Band gap and effective hole mass in a set of crystals of space group R32 that contain oxygen

The band gap and effective hole mass shown here for 9 crystals of space group R32 that contain oxygen were obtained by calculation, with PBEsol as the method and GPAW as the program. The column for mean atomic mass is determined by the formula alone, not by the calculations.

```
crystal	band gap (eV)	hole mass (mₑ)	mean atomic mass (u)
KBe2BO3F2	6.2	2.70	17
Y2TiGeO6	0.8	2.39	39
Y2TiSnO6	0.9	2.35	44
ZnCdC2O6	3.2	2.04	30
Al3InO6	3.7	1.77	29
SrTiAl2O6	1.9	1.32	29
HfAl2PbO6	2.3	1.22	54
CaZrAl2O6	3.7	0.96	28
SnPbBi2O6	0.8	0.34	84
```

Grouping by whether they contain titanium, we find a mean band gap of 1.2 eV for the 3 that do and 3.3 eV for those that do not. The mean atomic mass and the band gap tend to run against each other. Where the mean atomic mass is higher, the band gap is mostly smaller. HfAl2PbO6 does not fit this tendency: its mean atomic mass is higher than that of Y2TiGeO6 (54 u against 39 u), yet its band gap is larger (2.3 eV against 0.8 eV).

It is usual for PBEsol to give band gaps that are smaller than those measured.